## A table of minimum direct gaps for crystals of space group R3 that contain nitrogen

Here we look at 6 crystals of space group R3 that contain nitrogen. Their minimum direct gaps, given in the table, come from calculations with PBEsol carried out in GPAW 26.7.0. The crystal structures used here had been relaxed beforehand with another method, PBE. The mean atomic mass is fixed by the formula, so it is not among the calculated results.

| crystal | minimum direct gap (eV) | mean atomic mass (u) |
|---|---|---|
| Ge3Sn3N8 | 0.5 | 49.0 |
| Zr3Sn3N8 | 1.0 | 53.0 |
| Hf3Ge3N8 | 1.2 | 61.8 |
| Zr3Ge3N8 | 1.3 | 43.1 |
| AlGa2N3 | 2.4 | 34.7 |
| Si3Ge3N8 | 2.9 | 29.6 |

The minimum direct gap ranges from 0.5 eV for Ge3Sn3N8 up to 2.9 eV for Si3Ge3N8. Broadly speaking, the crystals with a larger minimum direct gap are those with a lower mean atomic mass, though the link is a tendency rather than a rule. One exception is Hf3Ge3N8 compared with Ge3Sn3N8. Its minimum direct gap of 1.2 eV exceeds the 0.5 eV of Ge3Sn3N8, while its mean atomic mass of 61.8 u is higher than the 49.0 u of Ge3Sn3N8.